Here we have 7 crystals that contain silicon. Their elastic constant C12, transverse speed of sound and formation energy were computed with PET-OMat-S, using UPET 0.3.1.

| crystal | C12 (GPa) | transverse speed of sound (km/s) | formation energy (eV/atom) |
|---|---|---|---|
| ThRu2Si2 (I4/mmm) | 146.55 | 3.05 | -0.93 |
| NbSi3N4 (Pm-3m) | 103.71 | 3.56 | 0.17 |
| ZnSiSb2 (I-42d) | 34.56 | 2.51 | 0.04 |
| TiMoSi (P3m1) | 97.69 | 2.22 | -0.05 |
| Ta2NiRuSi2 (R-3m) | 125.47 | 2.29 | -0.11 |
| Ni3Si (Cu3Au type) | 163.15 | 3.74 | -0.45 |
| Co5Ni2SiGe3 (P-6m2) | 172.49 | 2.65 | -0.20 |

There is a clear tendency in the table for a higher formation energy to come with a lower elastic constant C12. Look at Co5Ni2SiGe3 and ThRu2Si2 to see that the rule is not strict: Co5Ni2SiGe3 has a higher formation energy (-0.20 eV/atom against -0.93 eV/atom), but a higher elastic constant C12 (172.49 GPa against 146.55 GPa). The formation energy runs from -0.93 eV/atom for ThRu2Si2 up to 0.17 eV/atom for NbSi3N4.